**Crystals that contain oxygen and their shear moduli**

The shear moduli shown here for 8 crystals that contain oxygen were obtained by calculation, with vdW-DF3-opt2 as the method and Quantum ESPRESSO as the program. The mean atomic mass in the table is taken from the formula rather than from the calculations.

```
crystal	structure	shear modulus (GPa)	mean atomic mass (u)
ScAlO3	R3c	102	24.0
ZnO	rock salt	68	40.7
Zn3CdO4	Pm-3m	58	46.6
ZnCuO2	P4/mmm	54	40.2
Y3MgO	Pm-3m	50	61.4
CuO	rock salt	37	39.8
La3MgO	Pm-3m	34	91.4
Ca2AuBrO2	R-3m	22	64.8
```

There is an inverse tendency here: a higher mean atomic mass usually comes with a lower shear modulus. Zn3CdO4 does not fit this tendency: its mean atomic mass is higher than that of CuO (46.6 u against 39.8 u), yet its shear modulus is higher (58 GPa against 37 GPa). The highest shear modulus in the table belongs to ScAlO3, at 102 GPa, and the lowest to Ca2AuBrO2, at 22 GPa.